### Notes on sulfur interstitials: gap between filled and empty levels, defect formation energy and maximum shift of a host atom

Here are 6 sulfur interstitials. For each one we give the gap between filled and empty levels, defect formation energy and maximum shift of a host atom, calculated with rev-vdW-DF2 in VASP.

| crystal | crystal structure | defect | gap between filled and empty levels (eV) | defect formation energy (eV) | max. shift of a host atom (Å) |
|---|---|---|---|---|---|
| BiSI | Pnma | S interstitial, cell of 25 atoms | 1.08 | 1.189 | 0.74 |
| HfSeS | P3m1 | S interstitial, cell of 46 atoms | 0.22 | 0.997 | 1.07 |
| Mo2Te3S | P3m1 | S interstitial, cell of 25 atoms | 0.00 | 1.572 | 1.57 |
| W4Se7S | P3m1 | S interstitial, cell of 37 atoms | 0.52 | 1.291 | 1.50 |
| Sb4Se3S3 | Pm | S interstitial, cell of 41 atoms | 0.89 | 0.732 | 0.98 |
| MoSeS | P-6m2 | S interstitial, cell of 25 atoms | 0.37 | 2.180 | 1.53 |

Compare the maximum shift of a host atom with the gap between filled and empty levels. On the whole, a larger maximum shift of a host atom comes with a smaller gap between filled and empty levels. The tendency does not always hold. For the S interstitial in W4Se7S the maximum shift of a host atom is 1.50 Å, for the S interstitial in HfSeS it is 1.07 Å. The gap between filled and empty levels of the S interstitial in W4Se7S is 0.52 eV, which is larger than the 0.22 eV of the S interstitial in HfSeS. The S interstitial in BiSI has the largest gap between filled and empty levels in the table, at 1.08 eV. The S interstitial in Mo2Te3S has the smallest gap between filled and empty levels, at 0.00 eV.